## Transverse speed of sound and maximum zone-centre phonon frequency without LO shift in crystals of space group P2/m that contain germanium

Calculations with MACE-MPA-0 in MACE 0.3.16 give the transverse speed of sound and maximum zone-centre phonon frequency without LO shift of the 10 crystals of space group P2/m that contain germanium shown in the table. Mean atomic mass is fixed by the formula and needs no calculation.

```json
[
  {"crystal": "Ge4Te2SeS", "transverse speed of sound (km/s)": 2.402, "max. phonon at Γ, no LO shift (cm⁻¹)": 176.2, "mean atomic mass (u)": 82.1},
  {"crystal": "Ge2Sn4Se3S3", "transverse speed of sound (km/s)": 2.086, "max. phonon at Γ, no LO shift (cm⁻¹)": 203.8, "mean atomic mass (u)": 79.4},
  {"crystal": "Ru5Si2Ge", "transverse speed of sound (km/s)": 3.236, "max. phonon at Γ, no LO shift (cm⁻¹)": 355.8, "mean atomic mass (u)": 79.3},
  {"crystal": "Ru5Si3Ge2", "transverse speed of sound (km/s)": 3.307, "max. phonon at Γ, no LO shift (cm⁻¹)": 342.3, "mean atomic mass (u)": 73.5},
  {"crystal": "ZnFe6Ge", "transverse speed of sound (km/s)": 2.429, "max. phonon at Γ, no LO shift (cm⁻¹)": 262.5, "mean atomic mass (u)": 59.1},
  {"crystal": "Co5Si3Ge2", "transverse speed of sound (km/s)": 2.308, "max. phonon at Γ, no LO shift (cm⁻¹)": 393.9, "mean atomic mass (u)": 52.4},
  {"crystal": "Cd4SiGeO8", "transverse speed of sound (km/s)": 2.786, "max. phonon at Γ, no LO shift (cm⁻¹)": 682.3, "mean atomic mass (u)": 48.5},
  {"crystal": "Zr3GeO8", "transverse speed of sound (km/s)": 3.981, "max. phonon at Γ, no LO shift (cm⁻¹)": 732.2, "mean atomic mass (u)": 39.5},
  {"crystal": "SiGeSn2O8", "transverse speed of sound (km/s)": 4.327, "max. phonon at Γ, no LO shift (cm⁻¹)": 797.0, "mean atomic mass (u)": 38.8},
  {"crystal": "SiGe2SnO8", "transverse speed of sound (km/s)": 4.623, "max. phonon at Γ, no LO shift (cm⁻¹)": 806.9, "mean atomic mass (u)": 35.0}
]
```

SiGe2SnO8 has the highest transverse speed of sound in the table, at 4.623 km/s, and Ge2Sn4Se3S3 the lowest, at 2.086 km/s. In most cases the transverse speed of sound is higher where the maximum zone-centre phonon frequency without LO shift is higher. Co5Si3Ge2 departs from this: its maximum zone-centre phonon frequency without LO shift is higher than that of Ru5Si3Ge2 (393.9 cm⁻¹ against 342.3 cm⁻¹), yet its transverse speed of sound is lower (2.308 km/s against 3.307 km/s). The mean transverse speed of sound is 3.929 km/s for the 4 crystals that contain oxygen and 2.628 km/s for the remainder. The calculations do not establish whether all of these crystals can be made, and some of them exist only on paper.